Crystals that contain lutetium: density, bulk modulus, shear modulus and mean nearest-neighbour distance

The table lists the density, bulk modulus, shear modulus and mean nearest-neighbour distance of 11 crystals that contain lutetium, calculated with SevenNet-l3i5 in SevenNet.

| crystal | structure | density (g/cm³) | bulk modulus (GPa) | shear modulus (GPa) | mean nearest-neighbour distance (Å) |
|---|---|---|---|---|---|
| Lu2Pb2O7 | C2/m | 7.79 | 86.27 | 19.38 | 2.1054 |
| LuYF6 | P2/m | 5.42 | 90.39 | 43.36 | 2.2252 |
| LuScTi2O7 | C2/m | 4.65 | 131.22 | 44.22 | 1.8978 |
| LuZrAu2Pt2 | Cm | 15.22 | 142.41 | 42.64 | 2.8340 |
| LuYV2O8 | I-4 | 5.73 | 149.36 | 55.63 | 1.8547 |
| LuYTa2O8 | C2 | 8.47 | 151.41 | 68.41 | 1.9735 |
| LuTiSi2O7 | C2/c | 4.90 | 151.51 | 44.94 | 1.7263 |
| Lu2Si2O7 | C2/m | 6.16 | 151.84 | 66.58 | 1.7447 |
| Lu3Al4InO12 | R3 | 7.51 | 154.29 | 92.36 | 1.9497 |
| Lu3In2N5 | C2/m | 10.34 | 174.25 | 92.87 | 2.3553 |
| LuNbO4 | Cmmm | 7.00 | 179.07 | 76.67 | 2.0399 |

LuZrAu2Pt2 has the largest mean nearest-neighbour distance, 2.8340 Å, and LuTiSi2O7 the smallest, 1.7263 Å. Mean nearest-neighbour distance and density tend to rise together, with a larger mean nearest-neighbour distance mostly paired with a higher density. LuYF6 and Lu3Al4InO12 run against this: LuYF6 has the larger mean nearest-neighbour distance (2.2252 Å against 1.9497 Å), yet its density is lower (5.42 g/cm³ against 7.51 g/cm³).